### Table of band gap, density, maximum zone-centre phonon frequency without LO shift and mean nearest-neighbour distance for crystals that contain zinc

Values of band gap, density, maximum zone-centre phonon frequency without LO shift and mean nearest-neighbour distance are given for 6 crystals that contain zinc. All were calculated with PBE in Quantum ESPRESSO 7.5.

```
crystal  structure  band gap (eV)  density (g/cm³)  max. phonon at Γ, no LO shift (cm⁻¹)  mean nearest-neighbour distance (Å)
Mg3ZnO4       Pmmm            2.8             4.30                                   552                                 2.13
ZnS         P6_3mc            2.0             4.02                                   323                                 2.36
ZnCdTe2       P3m1            0.6             5.47                                   165                                 2.73
MgZnSe2       R-3m            0.3             5.11                                   261                                 2.70
ZnCd3N       Pm-3m            0.0             6.98                                   344                                 2.51
ZnPt        P4/mmm            0.0            14.89                                   193                                 2.69
```

The table shows a tendency for the density to be lower in crystals whose band gap is larger. An exception is Mg3ZnO4: its band gap is larger than that of ZnS (2.8 eV against 2.0 eV), but its density is higher (4.30 g/cm³ against 4.02 g/cm³).

As a rule, PBE gives band gaps smaller than those measured.